Using GPAW 26.7.0, the density of states near the Fermi level, volume per atom and density were calculated at the PBEsol level for 11 crystals of space group P3m1, and the values are summarised in the following table.

```
crystal     DOS within 0.2 eV of the Fermi level (states/eV per atom)  volume per atom (Å³)  density (g/cm³)
NiTeSe                                                          0.482                19.280              7.6
Si5Pb                                                           0.160                22.718              4.2
TiWC                                                            0.345                12.313             11.0
Ge2Sn                                                           0.065                26.681              5.5
TiAgIrRu                                                        1.313                14.874             12.5
Hf3Al2MoN2                                                      0.335                14.825             10.0
InAg                                                            0.321                20.238              9.1
Ga3Bi2As                                                        0.109                28.681              6.8
Ge5Sn2Pb                                                        0.115                27.750              6.0
Li2Ga2HgAs                                                      0.192                18.932              6.3
Mo2Si3C5                                                        0.341                11.264              5.0
```

- Of the crystals considered, Ga3Bi2As has the largest volume per atom, at 28.681 Å³, whereas Mo2Si3C5, at 11.264 Å³, has the smallest.
- A higher density of states near the Fermi level is, on the whole, accompanied by a smaller volume per atom.
- This tendency is not without exceptions. NiTeSe has a higher density of states near the Fermi level than Hf3Al2MoN2 (0.482 states/eV per atom against 0.335 states/eV per atom), yet its volume per atom is larger (19.280 Å³ against 14.825 Å³).
- TiAgIrRu and Mo2Si3C5 likewise run against the trend, since TiAgIrRu has the higher density of states near the Fermi level (1.313 states/eV per atom against 0.341 states/eV per atom) but a larger volume per atom (14.874 Å³ against 11.264 Å³).